### Data for crystals that contain oxygen: calculated mean nearest-neighbour distance, elastic constant C12 and elastic constant C44

This table collects calculated mean nearest-neighbour distance, elastic constant C12 and elastic constant C44 for 17 crystals that contain oxygen. The method throughout is PET-OMat-S, and the program is UPET.

```
crystal                    mean nearest-neighbour distance (Å)  C12 (GPa)  C44 (GPa)
YClO (P4/nmm)                                            2.533       55.6      22.19
LaEuVPO8 (I-4m2)                                         1.783       25.4      31.89
TiSiO4 (F-43m)                                           1.663      100.5      35.26
BiVO4 (P-4m2)                                            2.190      188.4      39.05
PbAs2O6 (P-31m)                                          1.952      101.8      40.51
CaCrB2O6 (R-3)                                           1.543       93.8      41.30
NaNbSO2 (P4/mmm)                                         2.258       64.2      41.82
Mn2CdSnO6 (P-3m1)                                        1.993      110.5      49.69
NaLaVO4 (I4mm)                                           2.058       45.6      52.70
CuPtSeO (R3m)                                            2.093       87.0      54.22
SrMnNO2 (P4/mmm)                                         2.109       56.3      55.82
Mg2GeSnO6 (R3)                                           1.977      118.5      68.33
Li2NbBiO6 (R-3)                                          1.985       54.7      77.75
VAlO3 (cubic perovskite)                                 1.971      116.5      77.83
Li2CoCuO4 (I-4m2)                                        1.948       86.5      82.19
BaZrO3 (cubic perovskite)                                2.293       79.6      84.83
Sr3HfMn2O9 (P4/mmm)                                      2.114       67.6      85.17
```

Of the crystals listed, Sr3HfMn2O9 has the highest elastic constant C44, at 85.17 GPa, and YClO has the lowest elastic constant C44, at 22.19 GPa. Sorting the table by the elastic constant C44 leaves the mean nearest-neighbour distance without any clear pattern. Although the elastic constant C44 of CaCrB2O6 (41.30 GPa) is close to that of NaNbSO2 (41.82 GPa), their mean nearest-neighbour distances are well apart, at 1.543 Å and 2.258 Å.